Calculations with TPSS, run in VASP 6.6.1, provide the degree of spin polarisation near the Fermi level, density of states near the Fermi level and maximum atomic spin moment of the 10 crystals that contain oxygen below. The calculations use crystal structures relaxed beforehand with another method, PBE.

```
crystal	degree of spin polarisation (%)	DOS within 0.2 eV of the Fermi level (states/eV per atom)	max. spin moment of an atom (μB)
BaRu2PbO6 (Imm2)	66.8	0.30	1.4
BaSrRu2O6 (Imm2)	70.5	0.30	1.4
CrCd2O4 (I4/mmm)	94.7	0.32	1.9
PrCuO2 (R-3m)	100.0	1.11	1.9
Lu2VCrO6 (P4/mmm)	46.4	0.29	2.6
Y2VCrO6 (P4/mmm)	50.1	0.30	2.6
NdCoO3 (cubic perovskite)	87.0	1.81	2.8
NdRuO3 (cubic perovskite)	88.5	1.49	3.1
NbMnO4 (I-4m2)	81.9	0.24	3.6
Mn3CrO6 (R3)	99.8	0.46	4.0
```

The table shows a tendency for the degree of spin polarisation near the Fermi level to be higher when the density of states near the Fermi level is higher. Against the trend, the degree of spin polarisation near the Fermi level of Y2VCrO6 is lower than that of NbMnO4, 50.1 % against 81.9 %, although its density of states near the Fermi level is higher, 0.30 states/eV per atom against 0.24 states/eV per atom. The table places NdCoO3 at the top in density of states near the Fermi level with 1.81 states/eV per atom and NbMnO4 at the bottom with 0.24 states/eV per atom. The mean density of states near the Fermi level is 0.34 states/eV per atom for the 4 crystals that contain chromium and 0.88 states/eV per atom for all other entries. Such calculations do not reveal whether each of these crystals can be made. A few of them exist only on paper.